Table of elastic constant C11 and lattice parameter a for crystals of space group P3m1 that contain arsenic

Calculations with SevenNet-0 in SevenNet gave the elastic constant C11 and lattice parameter a of 11 crystals of space group P3m1 that contain arsenic shown in the table.

| crystal | C11 (GPa) | a (Å) |
|---|---|---|
| ZnInNiAs | 111 | 4.02 |
| Al2GaBAs4 | 100 | 3.87 |
| Al3SbAs2 | 94 | 4.15 |
| AlGaInAs3 | 86 | 4.16 |
| AlGa3In2As6 | 82 | 4.16 |
| Al2SbAs | 80 | 4.20 |
| Al6Sb5As | 78 | 4.34 |
| Ga3SbAs2 | 76 | 4.16 |
| AlGaSbAs | 76 | 4.18 |
| In4As3P | 71 | 4.32 |
| In3SbAs2 | 55 | 4.48 |

Of all entries, ZnInNiAs has the highest elastic constant C11, at 111 GPa, and In3SbAs2 the lowest, at 55 GPa. A larger lattice parameter a mostly goes with a lower elastic constant C11. Al2SbAs and Ga3SbAs2 do not follow this tendency. The lattice parameter a of Al2SbAs is larger (4.20 Å vs. 4.16 Å), yet its elastic constant C11 is higher than that of Ga3SbAs2 (80 GPa vs. 76 GPa). In the series Al3SbAs2 94 GPa, Ga3SbAs2 76 GPa, In3SbAs2 55 GPa, one element is replaced by the next heavier member of its group, and elastic constant C11 falls at each step. Crystals that contain antimony (6 entries) have a mean elastic constant C11 of 76 GPa, the others one of 90 GPa.